Using UPET 0.3.1 with PET-OMat-S, we calculated the change in volume per atom, substitution energy and distance to the site's neighbours for 19 point defects in crystals that contain chromium. The table shows what came out.

| crystal | crystal structure | defect | change in volume (%) | substitution energy (eV) | mean distance to neighbours (Å) |
|---|---|---|---|---|---|
| CrCuS2 | R3m | As-doped, cell of 28 atoms | 0.7 | 1.590 | 2.39 |
| TiCrN2 | P4/mmm | Ni-doped, cell of 32 atoms | 0.1 | 1.522 | 2.13 |
| CrMo7N8 | Cm | C-doped, cell of 32 atoms | 0.3 | 0.964 | 2.15 |
| Cr2CuSe4 | spinel | Bi-doped, cell of 28 atoms | 6.7 | 0.901 | 2.73 |
| Ti2CrN3 | P-3m1 | W-doped, cell of 24 atoms | 1.4 | 0.873 | 2.13 |
| Cr3Rh | Pm-3n | Cu-doped, cell of 32 atoms | -0.8 | 0.849 | 2.55 |
| CrAgSeS | R3m | As-doped, cell of 28 atoms | -0.2 | 0.796 | 2.56 |
| Cr | bcc | Mo-doped, cell of 32 atoms | 1.3 | 0.411 | 2.52 |
| LiCrPBr | P3m1 | Se-doped, cell of 36 atoms | -1.2 | 0.347 | 2.65 |
| CrW2MoN4 | Cm | C-doped, cell of 24 atoms | 0.1 | 0.329 | 2.12 |
| Cr2MoSi6 | C222 | Ta-doped, cell of 36 atoms | 0.8 | 0.301 | 2.60 |
| CrIr3 | Cu3Au type | Ru-doped, cell of 32 atoms | -0.1 | 0.293 | 2.69 |
| Cr2S3 | R-3 | Br-doped, cell of 30 atoms | 3.0 | 0.266 | 2.66 |
| TaV4Cr | F-43m | Nb-doped, cell of 24 atoms | 0.1 | 0.208 | 2.94 |
| Cr23C6 | Fm-3m | Mn-doped, cell of 29 atoms | -0.3 | -0.039 | 2.07 |
| CrP | Pnma | Mn-doped, cell of 32 atoms | -0.2 | -0.092 | 2.34 |
| TiCrCo4 | F-43m | Zr-doped, cell of 24 atoms | 2.1 | -0.192 | 2.84 |
| CrC | rock salt | V-doped, cell of 32 atoms | 0.4 | -1.051 | 2.05 |
| TaCrMoC3 | P3m1 | N-doped, +1% biaxial strain in the (0001) plane, cell of 24 atoms | 1.3 | -1.080 | 2.25 |

As-doped CrCuS2 has the highest substitution energy here, 1.590 eV, while N-doped TaCrMoC3 has the lowest substitution energy, -1.080 eV. The distance to the site's neighbours does not follow the substitution energy in any obvious direction for this set. Taking only the 3 crystals that contain carbon, we get a mean substitution energy of -0.723 eV. The other crystals give 0.585 eV.

The defects considered here are neutral, with energies given for atoms exchanged with the pure elements.